The band gaps of 10 crystals that contain fluorine are given below. These values come from calculations with LDA in VASP. Before these calculations, all structures had been relaxed with PBEsol. The mean atomic mass is not a calculated result. It follows directly from the chemical formula.

| crystal | structure | band gap (eV) | mean atomic mass (u) |
|---|---|---|---|
| CdSnF6 | R-3 | 3.8 | 43 |
| PdF2 | rutile | 0.0 | 48 |
| SrCa2F6 | I4/mmm | 6.8 | 31 |
| Ba2Hf2P3F3 | P-6m2 | 0.0 | 78 |
| CsKAg2F6 | I422 | 0.0 | 50 |
| CaF2 | Pnma | 7.6 | 26 |
| CsAgF3 | I4/mcm | 0.0 | 60 |
| NaAuF4 | I4/mcm | 2.0 | 49 |
| CaF2 | fluorite | 7.1 | 26 |
| NbNF | Cmmm | 0.0 | 42 |

We now average the band gap over two groups. For the 3 crystals that contain calcium, the mean is 7.2 eV. For all others it is 0.8 eV. There is a general trend between the band gap and the mean atomic mass. It is not strict, but a larger band gap mostly means a lower mean atomic mass. An exception to the trend: NaAuF4 has a larger band gap than NbNF (2.0 eV against 0.0 eV), but a higher mean atomic mass (49 u against 42 u).